PET-MAD-S 1.6 calculations with UPET were performed for 12 crystals of space group R-3m, and the resulting elastic constant C44, elastic constant C33, maximum zone-centre phonon frequency without LO shift and elastic constant C12 are given in the table.

| crystal | C44 (GPa) | C33 (GPa) | max. phonon at Γ, no LO shift (cm⁻¹) | C12 (GPa) |
|---|---|---|---|---|
| BaHgTe2 | 4 | 52.8 | 111 | 49.3 |
| BaPbCl2F2 | 12 | 39.1 | 216 | 37.6 |
| Ca2SbF | 20 | 59.8 | 225 | 61.7 |
| Sc4Te2Se | 38 | 103.2 | 238 | 35.3 |
| MgZnSe2 | 30 | 130.0 | 276 | 51.8 |
| Li4AgBr5 | 17 | 56.8 | 350 | 18.2 |
| Li4InAuSn2 | 9 | 101.7 | 358 | 27.5 |
| Zr2HfTa2N5 | 171 | 340.8 | 543 | 151.5 |
| Ti4NbN5 | 186 | 395.0 | 566 | 139.2 |
| YHfC2 | 116 | 277.8 | 585 | 70.0 |
| AlRuN2 | 181 | 509.5 | 734 | 271.6 |
| CaP2C | 3 | 99.6 | 1396 | 22.4 |

A higher elastic constant C33 is generally accompanied by a higher maximum zone-centre phonon frequency without LO shift, although the trend is not strict. An exception is provided by Zr2HfTa2N5 and CaP2C: Zr2HfTa2N5 has the higher elastic constant C33 (340.8 GPa against 99.6 GPa), yet its maximum zone-centre phonon frequency without LO shift is lower (543 cm⁻¹ against 1396 cm⁻¹). Among the crystals listed, CaP2C exhibits the highest maximum zone-centre phonon frequency without LO shift, at 1396 cm⁻¹, while BaHgTe2 exhibits the lowest, at 111 cm⁻¹.